**Calculated maximum shift of a host atom and defect formation energy of point defects in crystals that contain nickel**

I calculated the maximum shift of a host atom and defect formation energy of 20 point defects in crystals that contain nickel with PET-OMat-S, using UPET, and put the results in the table below.

```
crystal       crystal structure                                                                      defect  max. shift of a host atom (Å)  defect formation energy (eV)
LaNi2B2C                 I4/mmm                                                La vacancy, cell of 29 atoms                           0.07                         4.276
AlNi6Bi                  P4/mmm                                                Al vacancy, cell of 31 atoms                           0.10                         3.631
CoNiSi4                  P4/mmm                                                Co vacancy, cell of 23 atoms                           0.30                         2.956
YNiBi                     I-4m2  Ni-on-Bi antisite, +2% biaxial strain in the (001) plane, cell of 24 atoms                           0.10                         2.884
V6Ni16Si7                 Fm-3m                                  Si vacancy (site 2 of 2), cell of 28 atoms                           0.09                         2.696
NiIrSi2                  Pmn2_1                                  Si vacancy (site 2 of 2), cell of 31 atoms                           0.10                         2.563
FeNi                       R-3m                                                Ni vacancy, cell of 31 atoms                           0.04                         1.913
Co2NiSi6                   Immm                                  Si vacancy (4-fold site), cell of 35 atoms                           0.16                         1.810
Al6CoNi3Ru2                Cmmm                           Al-on-Ni antisite (8-fold site), cell of 36 atoms                           0.11                         1.530
NiRhAs                   P4/nmm                                            H interstitial, cell of 25 atoms                           0.06                         1.040
TiNiSi2                  P4/mmm                                                Si vacancy, cell of 31 atoms                           0.20                         0.702
LaMgNi4                   F-43m                                                Mg vacancy, cell of 23 atoms                           0.34                         0.697
Ni2Cu3AgSn2                  Pm                           Ag-on-Sn antisite (site 1 of 2), cell of 32 atoms                           0.06                         0.582
ThNi2               cubic Laves                                            B interstitial, cell of 25 atoms                           0.38                         0.575
Fe2CoNi4Pd                 Pmmm                                         Ni-on-Fe antisite, cell of 32 atoms                           0.02                         0.381
Ti2TaAl11Ni2               P4mm                                  Al vacancy (site 7 of 7), cell of 31 atoms                           0.17                         0.374
VCo4Ni3Si4                   Pm                           Si-on-Ni antisite (site 3 of 3), cell of 24 atoms                           0.26                         0.334
La2Ni2Sn                 P4/mbm                                                Ni vacancy, cell of 29 atoms                           0.15                         0.314
NiPd                       R-3m                                         Ni-on-Pd antisite, cell of 32 atoms                           0.06                         0.133
NiPdSi2                  P2_1/m                                           Ni interstitial, cell of 33 atoms                           0.22                        -0.072
```

I can't see any clear relation between the maximum shift of a host atom and the defect formation energy in this table. The 3 crystals that contain palladium have a mean defect formation energy of 0.147 eV, the others one of 1.699 eV. I get the highest defect formation energy for the La vacancy in LaNi2B2C, 4.276 eV, and the lowest defect formation energy for the Ni interstitial in NiPdSi2, -0.072 eV.

I treated the defects as neutral and took the pure elements as the reference for exchanged atoms.